A table of films with (10-10) faces with their work function and density of states near the Fermi level

Below are 15 films with (10-10) faces. Their work function and density of states near the Fermi level come from LDA calculations carried out in SIESTA. Each crystal structure had been relaxed with PBE beforehand.

| crystal | crystal structure | film | work function (eV) | DOS within 0.2 eV of the Fermi level (states/eV per atom) |
|---|---|---|---|---|
| CoAg(10-10) | R-3m | 6.3 Å | 4.796 | 1.30 |
| YMgTl(10-10) | P-62m | 6.5 Å | 2.922 | 1.10 |
| MnFeTe2(10-10) | P-3m1 | 14.4 Å | 4.793 | 0.94 |
| BaCu(10-10) | P6_3/mmc | 3.9 Å | 1.674 | 0.72 |
| ZrHfC2(10-10) | R-3m | 5.7 Å | 3.918 | 0.64 |
| CrSb(10-10) | NiAs type | 13.9 Å | 4.927 | 0.54 |
| TiNb2CN2(10-10) | P-3m1 | 5.4 Å | 3.972 | 0.53 |
| NbC(10-10) | P6_3/mmc | 12.8 Å | 4.011 | 0.50 |
| LiMg2(10-10) | R32 | 6.3 Å | 2.835 | 0.50 |
| NbN(10-10) | NiAs type | 7.7 Å | 3.316 | 0.48 |
| TiVC2(10-10) | R-3m | 3.5 Å | 3.951 | 0.42 |
| HfNb2N3(10-10) | – | 8 Å, Hf at the surface | 3.441 | 0.41 |
| PdTe2(10-10) | CdI2 type | 14.2 Å | 4.992 | 0.39 |
| SrCu4As2(10-10) | R-3m | 6.1 Å | 3.806 | 0.38 |
| RbC8(10-10) | P6/mmm | 4.3 Å | 4.582 | 0.20 |

Sorting the crystals by work function gives no clear pattern in their density of states near the Fermi level. Among these crystals, RbC8(10-10) has the lowest density of states near the Fermi level, 0.20 states/eV per atom, while that of CoAg(10-10) is highest, 1.30 states/eV per atom.